The band gaps of crystals of two elements

Listed below are 6 crystals of two elements together with their band gaps, as calculated with G0W0@PBEsol using VASP. The crystal structures used in these calculations had previously been relaxed with PBEsol. The column with the mean atomic mass is derived from the formula and not from any calculation.

| crystal | structure | band gap (eV) | mean atomic mass (u) |
|---|---|---|---|
| Si2Ge | P-3m1 | 0.89 | 42.93 |
| ZnSe | wurtzite | 2.37 | 72.18 |
| GaN | wurtzite | 3.16 | 41.87 |
| MgO | wurtzite | 5.68 | 20.15 |
| AlN | wurtzite | 5.76 | 20.49 |
| BN | wurtzite | 6.72 | 12.41 |

Crystals with a larger band gap tend to have a lower mean atomic mass. ZnSe and Si2Ge run against this tendency. ZnSe has the larger band gap of the two (2.37 eV and 0.89 eV), while its mean atomic mass is higher (72.18 u and 42.93 u). The mean band gap is 5.21 eV among the 3 crystals that contain nitrogen and 2.98 eV among the others.